# Computed values of band gaps for crystals that contain germanium

Listed in the table are the band gaps of 8 crystals that contain germanium, computed with SCAN using the GPAW code. Before these calculations, the structures had been relaxed with another method, r2SCAN. The mean atomic mass, by contrast, is not a result of the calculations. It can be found from the formula. Not every crystal in this list is necessarily one that can be made. Calculations of this kind cannot settle that question, and some of the crystals exist only on paper.

| crystal | structure | band gap (eV) | mean atomic mass (u) |
|---|---|---|---|
| TaNb3Si3Ge | Pm | 0.0 | 77.1 |
| W2Mo2Si5Ge3 | Amm2 | 0.0 | 76.5 |
| Ni3IrSi3Ge | Pm | 0.0 | 65.6 |
| TiGe2 | P6_222 | 0.0 | 64.4 |
| SiGe3 | R3m | 0.6 | 61.5 |
| LuTaSiGeO8 | I-4m2 | 3.9 | 48.7 |
| Ti2GeO6 | C2 | 4.3 | 29.4 |
| BaGeF6 | R-3m | 6.8 | 40.5 |

If you sort the table by mean atomic mass, you will find that a higher mean atomic mass generally means a smaller band gap. One exception is worth pointing out: BaGeF6 has a higher mean atomic mass than Ti2GeO6 (40.5 u against 29.4 u), but its band gap is larger, 6.8 eV compared with 4.3 eV. The 5 crystals that contain silicon have a mean band gap of 0.9 eV, while the rest average 3.7 eV.